The table below lists the volume per atom, elastic constant C11, longitudinal speed of sound and elastic constant C44 of 8 crystals that contain boron, calculated with PBEsol in the unnamed code.

```
crystal           volume per atom (Å³)  C11 (GPa)  longitudinal speed of sound (km/s)  C44 (GPa)
LiAgB2O4 (I-4)                    8.45     303.07                                 7.6       71.2
MoB2 (P6/mmm)                     8.62     619.97                                 8.6      164.3
VB (rock salt)                    9.55     591.10                                 9.2      104.3
ZrNbB4 (P6/mmm)                   9.55     600.54                                 9.5      260.2
TiB (I4_1/amd)                   10.36     474.09                                10.2      194.8
HfVB2 (P4/mmm)                   11.64     346.40                                 6.3       84.1
ThRu3B2 (P6/mmm)                 13.24     418.19                                 5.8       92.8
Li2InBS4 (I-4)                   18.46      76.40                                 5.2       35.4
```

The longitudinal speed of sound is highest for TiB (10.2 km/s) and lowest for Li2InBS4 (5.2 km/s). There is a tendency for the elastic constant C44 to increase along with the longitudinal speed of sound: crystals with a higher longitudinal speed of sound mostly have a higher elastic constant C44. An exception is LiAgB2O4: its longitudinal speed of sound (7.6 km/s) is higher than that of ThRu3B2 (5.8 km/s), yet its elastic constant C44 (71.2 GPa) is lower than that of ThRu3B2 (92.8 GPa).